Crystals that contain oxygen: minimum direct gaps

For 14 crystals that contain oxygen, we calculated the minimum direct gaps with LDA in Quantum ESPRESSO 7.5, and the results are gathered in the table below. The crystal structures used here had been relaxed beforehand with PBE. We should keep in mind that the mean atomic mass comes from the formula alone, not from the calculations.

```
crystal    structure  minimum direct gap (eV)  mean atomic mass (u)
Li2TaSbO6        R-3                      3.2                    41
Ta2O5           Cmmm                      2.7                    63
TiO2            Pbcn                      2.6                    27
Ga2O3           R-3c                      2.5                    37
ZrSnPb2O6       P4mm                      2.4                    72
Li2PdO2         Immm                      1.6                    30
KSn2BiO6        Amm2                      1.6                    58
GeO2            Pbcn                      1.4                    35
WO3           P6/mmm                      1.3                    58
SiGeSn2O8       Cmm2                      1.1                    39
Nb2O5         I4/mmm                      1.0                    38
Cs2O            R-3m                      0.9                    94
In2CdO4       spinel                      0.8                    58
ZnO         wurtzite                      0.7                    41
```

The mean atomic mass does not follow the minimum direct gap in any clear way across this table. For the minimum direct gap, the two extremes are Li2TaSbO6, at 3.2 eV, and ZnO, at 0.7 eV.